I used PySCF with PBEsol0 to calculate the band gaps of 11 crystals with the half-Heusler structure. The table collects the results. Before the calculations, the crystal structures had been relaxed with PBEsol. I did not calculate the mean atomic mass. It follows directly from the formula of each crystal.

| crystal | mean atomic mass (u) | band gap (eV) |
|---|---|---|
| YPtBi | 164.3 | 0.00 |
| HfPtSi | 133.9 | 2.60 |
| TiPtSn | 120.6 | 2.20 |
| YNiBi | 118.9 | 0.99 |
| TiPtGe | 105.2 | 2.46 |
| ZrPtSi | 104.8 | 2.64 |
| TiPtSi | 90.3 | 2.50 |
| VFeSb | 76.2 | 2.07 |
| LiZnAs | 49.1 | 1.99 |
| LiZnP | 34.4 | 2.47 |
| LiZnN | 28.8 | 2.34 |

I see no clear relation between the band gap and the mean atomic mass in this table. No crystal here has a band gap above that of ZrPtSi (2.64 eV) or below that of YPtBi (0.00 eV).